# Vanadium-doped crystals that contain gold: distance to the site's neighbours, density of states near the Fermi level and change in volume per atom

Listed in this table are 6 vanadium-doped crystals that contain gold, together with their distance to the site's neighbours, density of states near the Fermi level and change in volume per atom. All values were calculated with PBEsol using the unnamed plane-wave code.

\begin{tabular}{lrrrrr}
\hline
crystal & crystal structure & defect & mean distance to neighbours (Å) & DOS within 0.4 eV of the Fermi level (states/eV per atom) & change in volume (\%) \\
\hline
FeAu7 & I4/mmm & V-doped, cell of 32 atoms & 2.8775 & 0.7 & 0.4 \\
Au5Sn & R32 & V-doped, cell of 24 atoms & 2.8940 & 0.4 & -0.5 \\
NbAu2 & P6/mmm & V-doped, cell of 27 atoms & 2.9430 & 0.4 & -0.6 \\
Ta3Au & Pm-3n & V-doped, cell of 32 atoms & 2.9785 & 1.1 & -0.7 \\
Nb3Au2 & I4/mmm & V-doped, cell of 25 atoms & 2.9788 & 0.7 & -1.0 \\
Hf2Au & I4/mmm & V-doped, −0.75\% biaxial strain in the (001) plane, cell of 27 atoms & 3.0074 & 0.6 & -1.0 \\
\hline
\end{tabular}

Taken as a whole, the table shows a smaller distance to the site's neighbours for crystals whose change in volume per atom is larger.